Maximum gap near the Fermi level and defect formation energy of point defects in crystals that contain sulfur

For 11 point defects in crystals that contain sulfur, maximum gap near the Fermi level and defect formation energy were calculated with PBEsol, using CP2K. The table gives the results.

```
crystal    crystal structure                                                                    defect  max. gap near the Fermi level (eV)  defect formation energy (eV)
LiHS                  Pmc2_1                                 S vacancy (site 2 of 2), cell of 23 atoms                               3.421                         2.318
ZnCd3SeS3               P3m1                                 S vacancy (site 3 of 3), cell of 31 atoms                               1.257                         3.001
Ga2CS                     Cm    C vacancy, +3.6% biaxial strain in the (10-10) plane, cell of 31 atoms                               0.592                         0.881
Zn3TeSeS                P3m1                                       Zn-on-Te antisite, cell of 24 atoms                               0.564                         2.830
K2HfSb2S6                P-3                                          S interstitial, cell of 34 atoms                               1.422                         0.801
Li2S                  I4/mmm   S interstitial, −1% biaxial strain in the (001) plane, cell of 49 atoms                               2.444                         1.540
K3NaS2O8               P-3m1                                          H interstitial, cell of 29 atoms                               1.932                         2.205
AlGaS3                  C2/m                Al-on-S antisite (next to 1 Al and 3 Ga), cell of 30 atoms                               0.503                         2.785
SrCu2S2               I4/mmm                                        S-on-Cu antisite, cell of 45 atoms                               0.981                         1.746
Cd2HgS3                I-4m2  Hg interstitial, +1% biaxial strain in the (001) plane, cell of 31 atoms                               0.516                         2.221
Cd2SeS                  P3m1                          Se-on-S antisite (site 1 of 2), cell of 32 atoms                               0.597                         0.241
```

Of all entries, the S vacancy in LiHS shows the largest maximum gap near the Fermi level (3.421 eV) and the Al-on-S antisite in AlGaS3 the smallest (0.503 eV). Here the maximum gap near the Fermi level varies without a clear connection to the defect formation energy. With defect formation energy values of 2.205 eV and 2.221 eV, the H interstitial in K3NaS2O8 and the Hg interstitial in Cd2HgS3 are almost alike. In maximum gap near the Fermi level they are not: 1.932 eV against 0.516 eV.